Here are calculated values for 11 selenium vacancies, covering gap between filled and empty levels and defect formation energy, obtained with PBEsol using Quantum ESPRESSO 7.5.

| crystal | crystal structure | defect | gap between filled and empty levels (eV) | defect formation energy (eV) |
|---|---|---|---|---|
| SnPb2Se3 | P-3m1 | Se vacancy (next to 6 Pb), cell of 23 atoms | 0.000 | 2.066 |
| Pb4SeS3 | R-3m | Se vacancy, cell of 31 atoms | 0.000 | 2.191 |
| Sn3TeSe2 | P-3m1 | Se vacancy, cell of 23 atoms | 0.000 | 2.213 |
| LiAsSe2 | C2/m | Se vacancy (6-fold site), cell of 31 atoms | 0.100 | 1.127 |
| Ga2Tl2Te3Se | Fmm2 | Se vacancy, cell of 31 atoms | 0.149 | 2.140 |
| Sb2TeSeS | – | Se vacancy, sheet, cell of 34 atoms | 0.151 | 1.814 |
| Ge3TeSeS | P3m1 | Se vacancy, cell of 23 atoms | 0.276 | 2.123 |
| BaCu2Se2 | I4/mmm | Se vacancy, cell of 24 atoms | 0.474 | 2.569 |
| Cd4TeSe3 | P-43m | Se vacancy, cell of 31 atoms | 1.034 | 2.527 |
| Cd2TeSe | P-4m2 | Se vacancy, cell of 31 atoms | 1.083 | 2.728 |
| CdSe | wurtzite | Se vacancy, cell of 35 atoms | 1.124 | 1.506 |

Sorting by gap between filled and empty levels tells little about the defect formation energy here, as the two do not appear to be related. These are neutral defects, and the energies assume that atoms are exchanged with the pure elements.